The table below gives the ionisation energy, band gap and electron affinity of 6 films that contain calcium. I calculated all values with SCAN in VASP 6.6.1. The crystal structures were relaxed beforehand with a different method, r2SCAN.

| crystal | crystal structure | film | ionisation energy (eV) | band gap (eV) | electron affinity (eV) |
|---|---|---|---|---|---|
| CaCl2(111) | fluorite | 7.6 Å | 7.7 | 5.9 | 1.85 |
| CaH2(010) | Pnma | 3.5 Å | 5.8 | 4.1 | 1.68 |
| CaBr2(001) | rutile | 11.0 Å | 6.6 | 4.9 | 1.76 |
| CaCd2C3N6(010) | C2/m | 16.0 Å | 5.4 | 2.8 | 2.62 |
| SrCaOsH6(110) | F-43m | 10.4 Å | 4.1 | 2.3 | 1.80 |
| CaC2(001) | I4/mmm | 15.8 Å | 6.4 | 1.9 | 4.49 |

Of the crystals in the table, CaCl2(111) has the largest band gap (5.9 eV) and CaC2(001) the smallest (1.9 eV). As a tendency, the band gap and the ionisation energy rise together: the crystals whose band gap is larger are mostly those whose ionisation energy is higher. CaCd2C3N6(010) does not fit this tendency: its band gap is larger than that of CaC2(001) (2.8 eV against 1.9 eV), yet its ionisation energy is lower (5.4 eV against 6.4 eV).